Point defects in crystals that contain silicon: distance to the site's neighbours and maximum gap near the Fermi level

The distance to the site's neighbours and maximum gap near the Fermi level in this table were calculated for 19 point defects in crystals that contain silicon with PBEsol. The calculations were run in VASP.

```json
[
  {"crystal": "Zr2HfSiO8", "crystal structure": "I-4", "defect": "Al-doped, cell of 48 atoms", "mean distance to neighbours (Å)": 1.798, "max. gap near the Fermi level (eV)": 4.145},
  {"crystal": "HfSi3O8", "crystal structure": "C2", "defect": "F-doped, cell of 24 atoms", "mean distance to neighbours (Å)": 1.653, "max. gap near the Fermi level (eV)": 4.033},
  {"crystal": "TiSiO4", "crystal structure": "F-43m", "defect": "6.25% F", "mean distance to neighbours (Å)": 1.851, "max. gap near the Fermi level (eV)": 3.921},
  {"crystal": "SiO2", "crystal structure": "P4_32_12", "defect": "Sb-doped, cell of 24 atoms", "mean distance to neighbours (Å)": 1.976, "max. gap near the Fermi level (eV)": 3.221},
  {"crystal": "Si5GeN8", "crystal structure": "I-4", "defect": "20% Al", "mean distance to neighbours (Å)": 1.857, "max. gap near the Fermi level (eV)": 2.999},
  {"crystal": "Si3SnO8", "crystal structure": "Cmmm", "defect": "Ge-doped, cell of 24 atoms", "mean distance to neighbours (Å)": 1.891, "max. gap near the Fermi level (eV)": 2.857},
  {"crystal": "CdSi2SnO7", "crystal structure": "C2", "defect": "In-doped, cell of 33 atoms", "mean distance to neighbours (Å)": 2.030, "max. gap near the Fermi level (eV)": 2.373},
  {"crystal": "LiInSi2O6", "crystal structure": "C2/c", "defect": "Sb-doped, cell of 40 atoms", "mean distance to neighbours (Å)": 1.973, "max. gap near the Fermi level (eV)": 1.457},
  {"crystal": "ZrSiC2", "crystal structure": "R3m", "defect": "As-doped, cell of 28 atoms", "mean distance to neighbours (Å)": 2.461, "max. gap near the Fermi level (eV)": 1.198},
  {"crystal": "ZnSiAsP", "crystal structure": "Cc", "defect": "Al-doped, cell of 32 atoms", "mean distance to neighbours (Å)": 2.387, "max. gap near the Fermi level (eV)": 1.048},
  {"crystal": "SiGeO4", "crystal structure": "C222_1", "defect": "Fe-doped, cell of 24 atoms", "mean distance to neighbours (Å)": 1.768, "max. gap near the Fermi level (eV)": 0.891},
  {"crystal": "TiNiSi", "crystal structure": "half-Heusler", "defect": "25% Co", "mean distance to neighbours (Å)": 2.369, "max. gap near the Fermi level (eV)": 0.689},
  {"crystal": "Ti2Si3C5", "crystal structure": "R3m", "defect": "20% N", "mean distance to neighbours (Å)": 1.931, "max. gap near the Fermi level (eV)": 0.601},
  {"crystal": "SiGeSn2O8", "crystal structure": "Cmmm", "defect": "Bi-doped, cell of 24 atoms", "mean distance to neighbours (Å)": 2.164, "max. gap near the Fermi level (eV)": 0.589},
  {"crystal": "SiC", "crystal structure": "Imm2", "defect": "12.5% N, −3% biaxial strain in the (110) plane", "mean distance to neighbours (Å)": 1.891, "max. gap near the Fermi level (eV)": 0.474},
  {"crystal": "Cu2HgSiS4", "crystal structure": "Pmn2_1", "defect": "Ga-doped, cell of 32 atoms", "mean distance to neighbours (Å)": 2.446, "max. gap near the Fermi level (eV)": 0.387},
  {"crystal": "ZnSiN2", "crystal structure": "R3m", "defect": "Se-doped, −1.2% biaxial strain in the (0001) plane, cell of 28 atoms", "mean distance to neighbours (Å)": 2.227, "max. gap near the Fermi level (eV)": 0.362},
  {"crystal": "VCoNiSi3", "crystal structure": "R3m", "defect": "Ta-doped, cell of 24 atoms", "mean distance to neighbours (Å)": 2.376, "max. gap near the Fermi level (eV)": 0.353},
  {"crystal": "Si9Ge5", "crystal structure": "R3m", "defect": "6.67% Bi", "mean distance to neighbours (Å)": 2.654, "max. gap near the Fermi level (eV)": 0.340}
]
```

Among these crystals, Si9Ge5 with 6.67% Bi has the largest distance to the site's neighbours, at 2.654 Å, and F-doped HfSi3O8 the smallest, at 1.653 Å. In general, the maximum gap near the Fermi level tends to be smaller where the distance to the site's neighbours is larger, though not in every case. For Sb-doped SiO2 (distance to the site's neighbours 1.976 Å, maximum gap near the Fermi level 3.221 eV) and Fe-doped SiGeO4 (distance to the site's neighbours 1.768 Å, maximum gap near the Fermi level 0.891 eV), the tendency fails: the larger distance to the site's neighbours belongs to Sb-doped SiO2, yet its maximum gap near the Fermi level is larger. Averaged over the 9 crystals that contain oxygen, the distance to the site's neighbours is 1.900 Å, compared with 2.260 Å for the rest. With distances to the site's neighbours of 1.976 Å and 1.973 Å, Sb-doped SiO2 and Sb-doped LiInSi2O6 are almost alike in this respect, yet their maximum gaps near the Fermi level of 3.221 eV and 1.457 eV are clearly apart.